Calculations with HSE06@PBE in GPAW gave the maximum gap near the Fermi level and maximum atomic spin moment shown here. The table contains 9 point defects in crystals that contain strontium. Atomic positions and cells were relaxed beforehand with r2SCAN.

| crystal | crystal structure | defect | max. gap near the Fermi level (eV) | max. spin moment of an atom (μB) |
|---|---|---|---|---|
| Sr3P2O8 | R-3m | 3.12% F | 3.053 | 0.277 |
| SrBrF | P4/nmm | S-doped, cell of 24 atoms | 3.719 | 0.435 |
| SrMg2N2 | P4mm | C-doped, cell of 40 atoms | 1.351 | 0.185 |
| BaSr3F8 | Pm-3m | H interstitial, cell of 25 atoms | 5.182 | 0.257 |
| SrSnO3 | Imma | N-doped, cell of 40 atoms | 2.186 | 0.275 |
| Ba2SrWO6 | R-3 | W-on-Ba antisite, cell of 30 atoms | 2.089 | 1.238 |
| SrF2 | fluorite | Ag-doped, cell of 24 atoms | 4.671 | 0.575 |
| BaSrO2 | P-6m2 | N-doped, cell of 36 atoms | 2.168 | 0.263 |
| SrClF | P4/nmm | Se-doped, cell of 24 atoms | 4.144 | 0.345 |

No clear link between the maximum atomic spin moment and the maximum gap near the Fermi level appears in these data. Among these crystals, the maximum atomic spin moment is largest for the W-on-Ba antisite in Ba2SrWO6 (1.238 μB). It is smallest for C-doped SrMg2N2 (0.185 μB).